## Calculated surface energy, band gap and ionisation energy of films that contain oxygen

For 11 films that contain oxygen, the surface energy, band gap and ionisation energy were calculated in the unnamed code at the r2SCAN+D3(BJ)-ATM level and are listed below.

\begin{tabular}{lrrrrr}
\hline
crystal & crystal structure & film & surface energy (J/m²) & band gap (eV) & ionisation energy (eV) \\
\hline
BSbO4(110) & I4\_1/amd & 8.9 Å & 1.54 & 2.2 & 8.50 \\
SiGeO4(100) & Cmmm & 12.3 Å & 1.51 & 3.8 & 8.42 \\
ScVO4(001) & I4\_1/a & 5.3 Å & 0.81 & 3.3 & 8.18 \\
SrTa2O6(11-20) & P-31m & 10.6 Å & 1.14 & 4.7 & 7.99 \\
SnO2(110) & Pbcn & 11.0 Å & 1.65 & 1.8 & 7.46 \\
LiTaO3(11-20) & R3c & 10.4 Å & 1.58 & 4.0 & 7.24 \\
TaAlO4(001) & C2/m & 6.1 Å & 1.04 & 4.9 & 7.14 \\
ThSiO4(110) & I4\_1/amd & 5.0 Å & 1.35 & 4.4 & 7.07 \\
SiGeN2O(001) & P2\_1 & 4.8 Å & 1.76 & 2.9 & 6.68 \\
In2O3(010) & Pbcn & 5.5 Å & 1.65 & 1.1 & 6.49 \\
LaScO3(001) & Pnma & 8.5 Å & 1.48 & 4.1 & 5.95 \\
\hline
\end{tabular}

By and large, band gap decreases as surface energy increases across these crystals. Compare ThSiO4(110) with ScVO4(001). The surface energy of ThSiO4(110) is higher (1.35 J/m² against 0.81 J/m²), yet its band gap (4.4 eV) is larger than that of ScVO4(001) (3.3 eV).